The table below lists the ionisation energy and band gap of 13 films that contain zinc, all calculated with PBE+D3(BJ) in GPAW 26.7.0. Before any of these values were calculated, the structures were relaxed using PBE.

| crystal | crystal structure | film | ionisation energy (eV) | band gap (eV) |
|---|---|---|---|---|
| ZnSiN2(11-20) | R-3m | 7.1 Å | 4.6 | 0.2 |
| LiZnSb(10-10) | P6_3mc | 15.5 Å | 4.2 | 0.3 |
| Zn4TeS3(10-10) | – | 13 Å, Te at the surface | 4.5 | 0.8 |
| LiZnP(110) | half-Heusler | 6.1 Å | 4.3 | 0.8 |
| ZnCdO2(11-20) | P3m1 | 6.9 Å | 5.8 | 0.9 |
| ZnTe(110) | zinc blende | 8.7 Å | 5.2 | 1.7 |
| ZnCdTe2(11-20) | P3m1 | 6.8 Å | 5.5 | 1.9 |
| MgZn2SeS2(100) | I-4m2 | 8.0 Å | 6.0 | 2.3 |
| Zn2SeS(11-20) | P3m1 | 7.9 Å | 6.0 | 2.3 |
| MgZnSe2(11-20) | P3m1 | 6.2 Å | 6.0 | 2.5 |
| ZnBe3O4(010) | Amm2 | 17.0 Å | 6.5 | 2.5 |
| ZnS(11-20) | wurtzite | 5.8 Å | 6.3 | 2.8 |
| ZnBeTeS(11-20) | R3m | 3.9 Å | 5.9 | 3.3 |

- A higher ionisation energy tends to go with a larger band gap in this table.
- The trend is not without exceptions. The ionisation energy of ZnBe3O4(010) is higher than that of ZnBeTeS(11-20), 6.5 eV compared with 5.9 eV, but the band gap of ZnBe3O4(010) is smaller: 2.5 eV against 3.3 eV.
- The 3 crystals that contain selenium have a mean ionisation energy of 6.0 eV, against 5.3 eV for the rest.
- For ionisation energy, ZnBe3O4(010) sits at the upper end of the table with 6.5 eV and LiZnSb(10-10) at the lower end with 4.2 eV.